Young's modulus, effective electron mass, formation energy and static permittivity for crystals that contain arsenic

For 6 crystals that contain arsenic, the table reports Young's modulus, effective electron mass, formation energy and static permittivity. All entries come from PBEsol calculations run in VASP.

```
crystal,Young's modulus (GPa),electron mass (mₑ),formation energy (eV/atom),static relative permittivity
Zn3Al3As2PS3 (Cm),97.50,0.18,-0.647,10.4
Mg4AsBr5 (P-62m),24.96,0.24,-1.260,11.1
Al6AsN5 (P31m),236.21,0.26,-1.184,11.5
Ba2BiAsO6 (Fm-3m),173.45,0.30,-2.079,42.6
Al3As2P (P3m1),105.31,0.32,-0.474,11.2
AlAsO4 (P3_221),56.91,0.50,-2.033,5.3
```

At 236.21 GPa, the Young's modulus of Al6AsN5 is the highest listed. Mg4AsBr5 sits at the other end with 24.96 GPa. As a rule, though not always, the entries with a higher Young's modulus also show a higher static permittivity. Consider Zn3Al3As2PS3 and Mg4AsBr5. Although the Young's modulus of Zn3Al3As2PS3 is higher (97.50 GPa against 24.96 GPa), its static permittivity is lower: 10.4 against 11.1.